### Table of formation energy, elastic constant C13, elastic constant C33 and elastic constant C11 for crystals that contain scandium

For 14 crystals that contain scandium, formation energy, elastic constant C13, elastic constant C33 and elastic constant C11 were computed with PBE, using the unnamed plane-wave code, and are collected below.

| crystal | formation energy (eV/atom) | C13 (GPa) | C33 (GPa) | C11 (GPa) |
|---|---|---|---|---|
| Sr2ScVO6 (I4/m) | -2.9529 | 102.79 | 281 | 258 |
| ScInO3 (R32) | -2.4953 | 106.89 | 224 | 274 |
| ScAlCu2O4 (P-3m1) | -2.1394 | 94.79 | 434 | 216 |
| ScAlAg2O4 (P-3m1) | -2.0518 | 71.55 | 375 | 213 |
| YSc4N5 (I4/mmm) | -1.8112 | 97.16 | 364 | 378 |
| ScPb2SbO6 (P4/mmm) | -1.7737 | 86.41 | 255 | 240 |
| Y2Sc3N5 (I4/mmm) | -1.7587 | 89.69 | 343 | 356 |
| Sc4AlN5 (R-3m) | -1.7125 | 87.35 | 446 | 414 |
| Sc2Al3InN6 (P3m1) | -1.1100 | 109.12 | 237 | 258 |
| LuScPt2Bi2 (R3m) | -0.9447 | 66.03 | 153 | 150 |
| YScSi (I4/mmm) | -0.6705 | 37.33 | 179 | 120 |
| YScSn (I4/mmm) | -0.6643 | 33.38 | 150 | 97 |
| Sc3Ru2 (P6_3/m) | -0.2776 | 81.15 | 193 | 132 |
| ScIn3C3 (P6_3/mmc) | 0.5328 | 51.53 | 159 | 234 |

At the top of the range sits ScIn3C3, with a formation energy of 0.5328 eV/atom. Sr2ScVO6 is at the bottom with -2.9529 eV/atom. Set side by side, formation energy and elastic constant C13 mostly run against each other, a higher formation energy going with a lower elastic constant C13. Compared with ScAlAg2O4, Sc2Al3InN6 has a higher formation energy, -1.1100 eV/atom against -2.0518 eV/atom, and nevertheless a higher elastic constant C13, 109.12 GPa against 71.55 GPa. Among the 5 crystals that contain oxygen, the mean formation energy comes to -2.2826 eV/atom, while the others have a mean of -0.9352 eV/atom.